**Elastic constant C13, formation energy, mean nearest-neighbour distance and bulk modulus across crystals of four elements**

For 11 crystals of four elements I calculated the elastic constant C13, formation energy, mean nearest-neighbour distance and bulk modulus with PET-OMAD-S, using UPET 0.3.1, and collected the results below.

| crystal | C13 (GPa) | formation energy (eV/atom) | mean nearest-neighbour distance (Å) | bulk modulus (GPa) |
|---|---|---|---|---|
| GaIn4SbAs4 (R3m) | 29 | −0.185 | 2.602 | 52.57 |
| Sc2Cd2P2C (P-6m2) | 45 | −0.325 | 2.384 | 92.43 |
| Al4SbAs2P (R3m) | 36 | −0.350 | 2.452 | 65.30 |
| Al4SbAsP2 (P-42m) | 53 | −0.379 | 2.436 | 69.40 |
| Sr6TeCN2 (P4/mmm) | 15 | −0.424 | 2.695 | 44.64 |
| Hf4Ta5VSi6 (P3) | 75 | −0.686 | 2.606 | 171.26 |
| CsKMgSe2 (P-4m2) | 18 | −0.857 | 2.974 | 26.52 |
| HfV5CN5 (P3m1) | 191 | −1.169 | 2.048 | 289.46 |
| Y2ScInN4 (P4mm) | 109 | −1.376 | 2.272 | 169.17 |
| Y2ScGaN4 (R3m) | 92 | −1.432 | 2.286 | 179.06 |
| HfTiTaN3 (P-3m1) | 225 | −1.664 | 2.168 | 276.70 |

- On the whole, elastic constant C13 goes down as formation energy goes up: where the formation energy is higher, the elastic constant C13 tends to be lower.
- This does not hold for Sc2Cd2P2C and Sr6TeCN2, though: the formation energy of Sc2Cd2P2C is higher (−0.325 eV/atom compared with −0.424 eV/atom), yet its elastic constant C13 is higher than that of Sr6TeCN2 (45 GPa compared with 15 GPa).
- Of all the crystals here, HfTiTaN3 has the lowest formation energy, −1.664 eV/atom, and GaIn4SbAs4 the highest, −0.185 eV/atom.

Calculations like these don't tell us whether all of these crystals can actually be made. Some of them exist only on paper.